This entry gives the calculated density and volume per atom for 8 crystals of space group Pm-3m, obtained with PBE in the unnamed code. The formula gives the mean atomic mass directly. It is not an outcome of the calculations.

| crystal | density (g/cm³) | volume per atom (Å³) | mean atomic mass (u) |
|---|---|---|---|
| AuMo3Pb | 9.8 | 23.5 | 138 |
| Lu3AlAs4 | 7.9 | 22.5 | 106 |
| Sn4F | 6.3 | 25.9 | 99 |
| Na4Pd | 1.9 | 34.5 | 40 |
| Mg3ZrN3 | 3.8 | 12.7 | 29 |
| BeAl6 | 2.0 | 20.4 | 24 |
| Si3N2 | 2.8 | 13.3 | 22 |
| C | 3.6 | 5.6 | 12 |

- The volume per atom ranges from 5.6 Å³ for C to 34.5 Å³ for Na4Pd.
- The table shows a tendency for the mean atomic mass to be higher when the volume per atom is larger.
- Na4Pd runs against this trend. Its volume per atom is larger than that of AuMo3Pb (34.5 Å³ against 23.5 Å³), yet its mean atomic mass is lower (40 u against 138 u).